## Computed formation energy, density and mean nearest-neighbour distance for crystals of space group P4/mmm that contain oxygen

For 6 crystals of space group P4/mmm that contain oxygen I have computed the formation energy, density and mean nearest-neighbour distance with PBE, using VASP 6.6.1. The results are collected in the table below. The mean atomic mass in the table is not a result of the calculations. It follows directly from the chemical formula.

| crystal | formation energy (eV/atom) | density (g/cm³) | mean atomic mass (u) | mean nearest-neighbour distance (Å) |
|---|---|---|---|---|
| CsTi2BiO6 | -2.2661 | 6.9 | 53.36 | 2.1418 |
| ZrHfZn2O6 | -1.9744 | 6.0 | 49.65 | 2.1802 |
| BaAl2PbO6 | -2.1578 | 7.1 | 49.45 | 2.0736 |
| Ba2LaTi3O8 | -3.0406 | 6.0 | 48.94 | 2.1518 |
| Na2ScTa2O8 | -2.2005 | 4.8 | 44.68 | 2.2202 |
| Sr2ZrTiO6 | -3.2029 | 5.1 | 41.03 | 2.1660 |

No crystal in the table exceeds BaAl2PbO6 in density (7.1 g/cm³), and none falls below Na2ScTa2O8 (4.8 g/cm³). There is a tendency, though not a strict one, for the mean nearest-neighbour distance to decrease as the density increases. I note an exception in ZrHfZn2O6 and Sr2ZrTiO6. Although ZrHfZn2O6 has a higher density (6.0 g/cm³) than Sr2ZrTiO6 (5.1 g/cm³), its mean nearest-neighbour distance of 2.1802 Å is larger than the 2.1660 Å found for Sr2ZrTiO6.

I note that volumes from PBE tend to be slightly larger than measured ones, which makes the densities slightly too low.